Table of mean nearest-neighbour distance and surface energy for films with (100) faces

Below are mean nearest-neighbour distance and surface energy for 12 films with (100) faces. All numbers come from MACE-MPA-0 calculations run in MACE.

```json
[
  {"crystal": "AlInO3(100)", "crystal structure": "C2/m", "film": "6.3 Å", "mean nearest-neighbour distance (Å)": 1.87, "surface energy (J/m²)": 0.385},
  {"crystal": "In2CuAgS4(100)", "crystal structure": "I-4", "film": "5.6 Å", "mean nearest-neighbour distance (Å)": 2.33, "surface energy (J/m²)": 0.683},
  {"crystal": "GeO2(100)", "crystal structure": "rutile", "film": "11.1 Å", "mean nearest-neighbour distance (Å)": 1.88, "surface energy (J/m²)": 0.897},
  {"crystal": "Ni2Au(100)", "crystal structure": "C2/m", "film": "6.5 Å", "mean nearest-neighbour distance (Å)": 2.54, "surface energy (J/m²)": 0.962},
  {"crystal": "Al5Ga(100)", "crystal structure": "C2/m", "film": "6.0 Å", "mean nearest-neighbour distance (Å)": 2.84, "surface energy (J/m²)": 1.001},
  {"crystal": "SnSiO4(100)", "crystal structure": "Pmn2_1", "film": "9.0 Å", "mean nearest-neighbour distance (Å)": 1.83, "surface energy (J/m²)": 1.100},
  {"crystal": "Ti2CoAuGe2(100)", "crystal structure": "Pmn2_1", "film": "7.6 Å", "mean nearest-neighbour distance (Å)": 2.43, "surface energy (J/m²)": 1.523},
  {"crystal": "Hf2Si3Ge(100)", "crystal structure": "C2", "film": "6.6 Å", "mean nearest-neighbour distance (Å)": 2.66, "surface energy (J/m²)": 1.605},
  {"crystal": "HfTiN(100)", "crystal structure": "Cmmm", "film": "7.0 Å", "mean nearest-neighbour distance (Å)": 2.10, "surface energy (J/m²)": 1.887},
  {"crystal": "Al2CoCuRu2(100)", "crystal structure": "Cmmm", "film": "4.1 Å", "mean nearest-neighbour distance (Å)": 2.48, "surface energy (J/m²)": 2.061},
  {"crystal": "Sc2AlIn2N5(100)", "crystal structure": "C2/m", "film": "4.6 Å", "mean nearest-neighbour distance (Å)": 2.11, "surface energy (J/m²)": 2.112},
  {"crystal": "NiB(100)", "crystal structure": "Cmcm", "film": "4.3 Å", "mean nearest-neighbour distance (Å)": 1.92, "surface energy (J/m²)": 2.427}
]
```

At 2.84 Å, the mean nearest-neighbour distance of Al5Ga(100) is the largest in the set, while SnSiO4(100) sits at the bottom with 1.83 Å. No clear relation between mean nearest-neighbour distance and surface energy shows up in this table.